Calculated band gaps of crystals that contain lithium

For 16 crystals that contain lithium, we collect here the band gaps as calculated with HSE06 using VASP. We used crystal structures relaxed earlier with PBEsol. The mean atomic mass in the table requires no calculation, since it follows from the formula.

```
crystal,structure,band gap (eV),mean atomic mass (u)
NaLiB2O4,Pc,6.75,14
LiHgAs,half-Heusler,0.00,94
LiCoO2,P6_3mc,4.21,24
LiO,Pnma,4.31,11
LiCrPBr,P3m1,1.37,42
Li2SnBr4Cl2,I4/mmm,2.60,58
Na3Li2F5,I4/mmm,8.73,18
Na2Li3F5,I4/mmm,9.22,16
Li3SbTe3S,R3m,1.09,70
LiO,C2/m,4.93,11
LiTaO3,C2/m,5.78,47
Ba6LiBiN2,P-6m2,0.00,107
Li3AuO,Pm-3m,1.01,47
NaLiVBiO6,R3,2.34,39
LiSbS2,C2/c,0.00,48
LiTaO3,Cmcm,5.26,47
```

In this set the mean atomic mass and the band gap pull in opposite directions: where the mean atomic mass is higher, the band gap is mostly smaller. LiTaO3 (C2/m) does not fit this tendency: its mean atomic mass is higher than that of LiCoO2 (47 u against 24 u), yet its band gap is larger (5.78 eV against 4.21 eV).

We see a further exception when comparing Na3Li2F5 with LiO (Pnma). The mean atomic mass is higher for Na3Li2F5 than for LiO (Pnma) (18 u and 11 u), whereas the band gap of Na3Li2F5, 8.73 eV, is larger than the 4.31 eV of LiO (Pnma). Of the crystals in the table, 4 contain sodium. Their mean band gap is 6.76 eV, against 2.55 eV for the others.